**Electron affinity, ionisation energy and band gap across a set of films that contain platinum**

The table summarizes r2SCAN results from VASP 6.6.1 for the electron affinity, ionisation energy and band gap of 9 films that contain platinum. We used crystal structures relaxed earlier with PBEsol.

```
crystal	crystal structure	film	electron affinity (eV)	ionisation energy (eV)	band gap (eV)
PtSnTe4(110)	–	11 Å, Pt at the surface	4.80	4.96	0.2
ZrPtGe(110)	half-Heusler	10.8 Å	3.82	4.06	0.2
PtSb2(001)	Pa-3	6.5 Å	4.49	4.75	0.3
PdPtTe4(001)	P2_1/c	6.6 Å	4.66	4.92	0.3
HfPtSn2Te8(110)	–	11 Å, Hf at the surface	4.66	5.05	0.4
CsRbPt3S4(110)	Fmm2	5.5 Å	3.01	3.44	0.4
PtI2(010)	P2_1/c	12.8 Å	5.07	5.65	0.6
Rb4PdPtC4(010)	C2/m	5.3 Å	0.38	1.25	0.9
Ba2PtH6(110)	Cmce	10.9 Å	1.44	3.79	2.3
```

There is a general trend for the electron affinity to be larger where the ionisation energy is higher. Still, there are departures from the trend, such as HfPtSn2Te8(110) and PtSnTe4(110). Here HfPtSn2Te8(110) has the higher ionisation energy, at 5.05 eV against 4.96 eV, while its electron affinity is smaller, at 4.66 eV against 4.80 eV. Of all entries, PtI2(010) shows the highest ionisation energy, 5.65 eV, and Rb4PdPtC4(010) the lowest, 1.25 eV.